# Crystals that contain aluminium: minimum direct gaps

Calculated values (G0W0@PBE, ABINIT) of the minimum direct gaps are listed for 15 crystals that contain aluminium. Structural relaxation was done separately, with PBEsol. The mean atomic mass follows directly from the formula and was not calculated.

```
crystal           minimum direct gap (eV)  mean atomic mass (u)
InAlSb2 (P3m1)                      1.011                  96.3
AlTlAsP (Pmm2)                      0.553                  84.3
AlAs (wurtzite)                     2.438                  51.0
AlGa2AsP2 (P3m1)                    2.207                  50.5
AlBAs2 (P-4m2)                      1.379                  46.9
LaAlO3 (P3m1)                       3.832                  42.8
InAlN2 (P4/mmm)                     3.183                  42.5
YScAlN3 (P3m1)                      2.297                  33.8
NbAlO4 (P-4m2)                      3.485                  30.6
ScAlN2 (P4/mmm)                     1.618                  25.0
ScAlN2 (R-3m)                       3.865                  25.0
AlBP2 (P3m1)                        2.062                  24.9
AlN (P6_3/mmc)                      4.768                  20.5
AlN (NiAs type)                     6.538                  20.5
LiAlF4 (P-43m)                     11.943                  18.3
```

In most cases, the crystal with the larger minimum direct gap has the lower mean atomic mass. Counterexample: LaAlO3 and AlBP2. Minimum direct gap: 3.832 eV and 2.062 eV. Mean atomic mass: 42.8 u and 24.9 u. So LaAlO3 has the larger minimum direct gap and yet the higher mean atomic mass. Range of the minimum direct gap: from 0.553 eV for AlTlAsP to 11.943 eV for LiAlF4.